# Crystals that contain aluminium: formation energy, density and volume per atom

For 8 crystals that contain aluminium, the formation energy, density and volume per atom were calculated with PET-OMAD-S using UPET 0.3.1, and the results are collected in the table below. Unlike the other columns, the mean atomic mass was not calculated. It is fixed by the formula of each crystal.

\begin{tabular}{lrrrrr}
\hline
crystal & structure & mean atomic mass (u) & formation energy (eV/atom) & density (g/cm³) & volume per atom (Å³) \\
\hline
AlB5P2N4 & Cm & 16.6 & -0.575 & 2.5 & 11.13 \\
Al4P3N & Amm2 & 26.9 & -0.595 & 2.5 & 17.51 \\
Mg2Al3InS8 & R-3m & 35.8 & -1.129 & 3.0 & 19.53 \\
Sc2Al3Ga & R-3m & 40.1 & -0.519 & 3.8 & 17.43 \\
AlGa2In3AsP5 & P1 & 61.7 & -0.302 & 4.4 & 23.10 \\
Y2Al2GaN5 & R3m & 37.2 & -1.120 & 4.6 & 13.49 \\
AlIn5Sb4As2 & P3m1 & 103.2 & -0.104 & 5.4 & 31.44 \\
AlGaInN3 & Imm2 & 42.3 & -0.656 & 5.7 & 12.32 \\
\hline
\end{tabular}

There is a general tendency for the density to rise with the mean atomic mass: a higher mean atomic mass mostly goes with a higher density. Sc2Al3Ga and Y2Al2GaN5 go against this tendency. The mean atomic mass is higher for Sc2Al3Ga (40.1 u) than for Y2Al2GaN5 (37.2 u), whereas the density of Sc2Al3Ga, 3.8 g/cm³, is lower than that of Y2Al2GaN5, 4.6 g/cm³. Why is Sc2Al3Ga less dense than Y2Al2GaN5 despite its heavier atoms? Its atoms occupy more room, 17.43 Å³ per atom compared with 13.49 Å³, and density is the mean atomic mass divided by the volume per atom.